**Calculated maximum zone-centre phonon frequency without LO shift, density and mean nearest-neighbour distance of crystals of four elements**

The maximum zone-centre phonon frequency without LO shift, density and mean nearest-neighbour distance of 10 crystals of four elements are listed below. They were computed with SIESTA, using vdW-DF-cx. The column with the mean atomic mass is not a computed result. It is derived from the formula.

| crystal | structure | max. phonon at Γ, no LO shift (cm⁻¹) | density (g/cm³) | mean nearest-neighbour distance (Å) | mean atomic mass (u) |
|---|---|---|---|---|---|
| LiTlSO | P4/nmm | 499.6 | 6.563 | 2.3741 | 64.84 |
| AlInSbAs | Pmm2 | 327.3 | 4.830 | 2.6018 | 84.62 |
| VInP2Br2 | P-6m2 | 432.9 | 4.646 | 2.6230 | 64.59 |
| CdHgSeS | P3m1 | 270.3 | 6.588 | 2.5602 | 106.01 |
| ZnCdSeS | P3m1 | 286.2 | 5.088 | 2.4442 | 72.21 |
| MgZnSeS | P3m1 | 350.6 | 3.561 | 2.4162 | 50.18 |
| CdSnPbH2 | P3m1 | 1311.2 | 7.756 | 2.0334 | 88.07 |
| Sc2GaInSe6 | R3 | 248.1 | 5.157 | 2.6260 | 74.83 |
| KLuIrO4 | I4mm | 715.6 | 8.657 | 2.0710 | 67.18 |
| V3Cu2TeS6 | P-62m | 494.1 | 5.049 | 2.3462 | 49.99 |

As a tendency, the maximum zone-centre phonon frequency without LO shift is lower in crystals whose mean nearest-neighbour distance is larger. This does not hold for every pair. VInP2Br2 and ZnCdSeS go against this tendency. The mean nearest-neighbour distance of VInP2Br2 is larger, 2.6230 Å against 2.4442 Å. Yet its maximum zone-centre phonon frequency without LO shift is higher, 432.9 cm⁻¹ against 286.2 cm⁻¹. The maximum zone-centre phonon frequency without LO shift of CdSnPbH2 is 1311.2 cm⁻¹, the highest in the table. The maximum zone-centre phonon frequency without LO shift of Sc2GaInSe6 is 248.1 cm⁻¹, the lowest. The 4 crystals that contain selenium have a mean maximum zone-centre phonon frequency without LO shift of 288.8 cm⁻¹. For the others, the mean is 630.1 cm⁻¹.